Calculated elastic constant C13 and formation energy for crystals of space group I4/mmm

Each row is one of 10 crystals of space group I4/mmm, with its calculated elastic constant C13 and formation energy. The method was MACE-MPA-0, and the program was MACE 0.3.16.

```
crystal	C13 (GPa)	formation energy (eV/atom)
Ba2La2CuO6	62	-2.631
BaLaBi	17	-0.781
Al2Ru	113	-0.690
NaLaBi	15	-0.495
ZrMn4Al8	44	-0.375
Ni2PtSi6	128	-0.353
Fe2Pd3Pt2	165	-0.101
Fe2Co3Pt2	164	-0.043
Co2Ir2Ru	226	0.034
MnCo5Pd2	129	0.064
```

The highest elastic constant C13 belongs to Co2Ir2Ru (226 GPa), and the lowest elastic constant C13 to NaLaBi (15 GPa). Where the elastic constant C13 is higher, the formation energy is mostly higher too. Ba2La2CuO6 and NaLaBi go against this. Ba2La2CuO6 has the higher elastic constant C13 (62 GPa against 15 GPa) but the lower formation energy (−2.631 eV/atom against −0.495 eV/atom). Compare also Al2Ru and ZrMn4Al8. Al2Ru has the higher elastic constant C13: 113 GPa, while ZrMn4Al8 has 44 GPa. Its formation energy is nevertheless lower: −0.690 eV/atom, while ZrMn4Al8 has −0.375 eV/atom. The mean elastic constant C13 is 31 GPa for the 3 crystals that contain lanthanum, and 138 GPa for the rest.